Computed values of density and volume per atom for crystals that contain strontium

Calculations with PBE in VASP give the density and volume per atom listed below for 19 crystals that contain strontium. The column of mean atomic mass requires no calculation, as it is determined by the formula.

```
crystal      structure  density (g/cm³)  volume per atom (Å³)  mean atomic mass (u)
SrOs4As12         Im-3            8.961                  19.1                102.80
Sr3Os       Cu3Au type            5.990                  31.4                113.27
SrNb            P4/mmm            5.756                  26.0                 90.26
Sr3Re       Cu3Au type            5.734                  32.5                112.27
SrNb          I4_1/amd            5.688                  26.4                 90.26
Sr2Tl3           Pm-3m            5.654                  46.3                157.68
Sr3HfW           Pm-3m            5.355                  38.8                125.04
SrNb         CsCl type            5.341                  28.1                 90.26
SrMo2Ge2          P4mm            5.111                  27.6                 84.96
Sr3HfNb          Pm-3m            4.612                  38.5                106.85
Sr6Ir            Fm-3m            4.041                  42.1                102.56
Sr4Bi            Im-3m            3.680                  50.5                111.89
Sr3Bi            P-6m2            3.679                  53.2                117.96
Sr4Er            Pm-3m            3.330                  51.6                103.55
Sr4Bi            Pm-3m            3.219                  57.7                111.89
Sr3Cl2            R-3c            3.094                  35.8                 66.75
SrCl       zinc blende            2.511                  40.7                 61.54
SrSc          P6_3/mmc            2.094                  52.6                 66.29
NaSr             Fd-3m            1.913                  48.0                 55.30
```

Among these crystals, the density of SrOs4As12 is the highest, at 8.961 g/cm³. That of NaSr is the lowest, at 1.913 g/cm³. As a general tendency, the volume per atom is smaller where the density is higher. The tendency does not hold for every pair. For Sr2Tl3, the density is higher than for Sr3Cl2 (5.654 g/cm³ and 3.094 g/cm³), but the volume per atom is larger (46.3 Å³ and 35.8 Å³). Although Sr2Tl3 has the larger volume per atom, it is the denser of the two. The reason is that its atoms are heavier on average, 157.68 u against 66.75 u for Sr3Cl2, and density is the mean atomic mass divided by the volume per atom. Although the density of SrNb (I4_1/amd) (5.688 g/cm³) is close to that of Sr2Tl3 (5.654 g/cm³), their volume per atom differs clearly: 26.4 Å³ against 46.3 Å³.